Crystals that contain tin compared by volume per atom and density

Using VASP with optB88-vdW, volume per atom and density were calculated for 13 crystals that contain tin. The table gives the results. The column for mean atomic mass is taken from the formula of each crystal.

```
crystal,structure,volume per atom (Å³),mean atomic mass (u),density (g/cm³)
GeSnO4,Cmmm,11.04,42.56,6.401
Sr2TiSnO6,P4/mbm,12.81,43.78,5.674
SnO2,Pbcn,12.25,50.24,6.812
NbSnS4,P-6m2,21.31,56.64,4.413
SnS2,Ibam,29.21,60.94,3.465
SiSn,wurtzite,28.06,73.40,4.344
Ni3Sn,Fm-3m,13.04,73.70,9.387
SnS,Pnma,25.20,75.38,4.967
SnSeS,P3m1,25.04,76.58,5.078
Ge2Sn5C3,P3m1,21.35,77.48,6.026
Zn5SnTeSe5,P3m1,25.56,80.67,5.240
BeAu2SnS4,I-4,21.30,81.24,6.332
Ge7Sn3Pb2,Cm,30.23,106.58,5.854
```

In general, the volume per atom falls as the density rises, with a few departures. Ge7Sn3Pb2 and NbSnS4 go against this: Ge7Sn3Pb2 has the higher density (5.854 g/cm³ against 4.413 g/cm³), yet its volume per atom is larger, 30.23 Å³ against 21.31 Å³. Mean atomic mass of Ge7Sn3Pb2 is 106.58 u, against 56.64 u for NbSnS4. That is why Ge7Sn3Pb2 is the denser of the two even with more room per atom. Density is mean atomic mass over volume per atom. Between GeSnO4 (11.04 Å³) and Ge7Sn3Pb2 (30.23 Å³) lies the whole spread of volume per atom in this table. Similar density, different volume per atom: GeSnO4 has 6.401 g/cm³ and 11.04 Å³, BeAu2SnS4 has 6.332 g/cm³ and 21.30 Å³. Averaged over the 3 crystals that contain oxygen, the volume per atom is 12.03 Å³, against 24.03 Å³ for the rest.